**Crystals that contain copper: calculated mean nearest-neighbour distance and formation energy**

This table gives the mean nearest-neighbour distance and formation energy for 11 crystals that contain copper. The values come from calculations with r2SCAN, done in VASP 6.6.1.

```
crystal      structure  mean nearest-neighbour distance (Å)  formation energy (eV/atom)
In2Cu3Ge          Amm2                                 2.63                       0.193
CuBiO2            Pma2                                 1.97                      −0.771
CaCuP         P6_3/mmc                                 2.56                      −0.991
Lu2CuO4         I4/mmm                                 2.08                      −2.929
MgCu2Se2         P-4m2                                 2.52                      −0.580
CuAg3Au2Sn6        R-3                                 2.74                      −0.011
HfZnCu2S4          I-4                                 2.32                      −0.961
ScCuSn2O6         Amm2                                 2.01                      −1.760
ScCuTe2           P3m1                                 2.65                      −0.911
Cu2AgBi          F-43m                                 2.85                       0.378
LiCu2Ge        Heusler                                 2.52                      −0.181
```

As a tendency, the mean nearest-neighbour distance is larger in crystals whose formation energy is higher. This does not hold for every pair. Compare CuBiO2 with CaCuP. The formation energy is higher for CuBiO2 (−0.771 eV/atom) than for CaCuP (−0.991 eV/atom). Still, the mean nearest-neighbour distance of CuBiO2 is smaller, at 1.97 Å against 2.56 Å.

LiCu2Ge is another exception. Its formation energy is higher than that of ScCuTe2, at −0.181 eV/atom against −0.911 eV/atom. Yet its mean nearest-neighbour distance is smaller, at 2.52 Å against 2.65 Å. The mean nearest-neighbour distance of Cu2AgBi is 2.85 Å, the largest in the table. The mean nearest-neighbour distance of CuBiO2 is 1.97 Å, the smallest.